**Point defects in crystals that contain iron: distance to the site's neighbours, maximum atomic spin moment and change in volume per atom**

For a first look at point defects in crystals that contain iron, the table shows the distance to the site's neighbours, maximum atomic spin moment and change in volume per atom of 13 of them, as calculated with PBE in Quantum ESPRESSO 7.5.

```
crystal   crystal structure                                            defect  mean distance to neighbours (Å)  max. spin moment of an atom (μB)  change in volume (%)
LaFeSi               P4/nmm                        Mn-doped, cell of 24 atoms                           2.4048                             2.138                 0.643
Fe                      bcc                                          12.5% Mn                           2.4495                             2.244                -0.522
Fe3Sn              P6_3/mmc                                            25% Zn                           2.6919                             2.412                -3.905
LaFeNi4               P-6m2                                          12.5% Co                           2.4585                             2.681                 0.032
FeCoSi                P-3m1  25% Ga, −1.2% biaxial strain in the (0001) plane                           2.6017                             2.789                 1.035
FeNiPt                 P3m1    25% Co, −1% biaxial strain in the (0001) plane                           2.6106                             2.919                -0.418
AlFeNiRu              F-43m                        Pt-doped, cell of 32 atoms                           2.5732                             2.987                 0.565
Sr2FeO3F             P4/nmm                                           16.7% N                           1.7373                             3.110                -0.260
FeCo              CsCl type                        Mn-doped, cell of 32 atoms                           2.4858                             3.111                 0.316
FeNiPdPt               Pmmm                                            25% Ge                           2.7351                             3.246                 1.819
CdFeO2                 R-3m                                             25% N                           2.2426                             3.500                -1.616
NaFeO2                 C2/m                        Cd-doped, cell of 32 atoms                           2.2980                             3.632                 2.726
FeRh              CsCl type                                          6.25% Mn                           2.6348                             3.747                 0.407
```

For this set of crystals, there is no clear link between the distance to the site's neighbours and the change in volume per atom. The distance to the site's neighbours runs from 1.7373 Å for Sr2FeO3F with 16.7% N up to 2.7351 Å for FeNiPdPt with 25% Ge. We can split the table into two groups: 3 crystals that contain oxygen, with a mean distance to the site's neighbours of 2.0926 Å, and the rest, with a mean of 2.5646 Å.